### On the density, mean nearest-neighbour distance and formation energy of crystals of space group R32 that contain sulfur

This section turns to 8 crystals of space group R32 that contain sulfur, whose density, mean nearest-neighbour distance and formation energy were computed with PBEsol as implemented in VASP and are listed in the table that follows.

| crystal | density (g/cm³) | mean nearest-neighbour distance (Å) | formation energy (eV/atom) |
|---|---|---|---|
| Ni3S2 | 6.204 | 2.2175 | -0.47 |
| Fe4Se3S3 | 6.356 | 2.2335 | -0.44 |
| Ni3SeS | 6.977 | 2.2426 | -0.39 |
| AlGaS3 | 3.655 | 2.3794 | -0.83 |
| NaLiNb2S6 | 3.414 | 2.4438 | -0.91 |
| KLiNb2S6 | 3.434 | 2.4728 | -0.94 |
| RbLiNb2S6 | 3.752 | 2.4875 | -0.93 |
| CsLiNb2S6 | 4.050 | 2.5078 | -0.92 |

As a rough tendency, rather than a strict rule, the mean nearest-neighbour distance is smaller for those crystals whose formation energy is higher. Ni3SeS runs against this tendency: its formation energy of -0.39 eV/atom is higher than that of Ni3S2 (-0.47 eV/atom), yet its mean nearest-neighbour distance, 2.2426 Å, is larger than the 2.2175 Å found for Ni3S2. A steady rise in the mean nearest-neighbour distance is found along NaLiNb2S6 2.4438 Å, KLiNb2S6 2.4728 Å, RbLiNb2S6 2.4875 Å, CsLiNb2S6 2.5078 Å, where one element is exchanged for the next one down its group. Within this set, CsLiNb2S6 has the largest mean nearest-neighbour distance, at 2.5078 Å, whereas Ni3S2 has the smallest mean nearest-neighbour distance, at 2.2175 Å.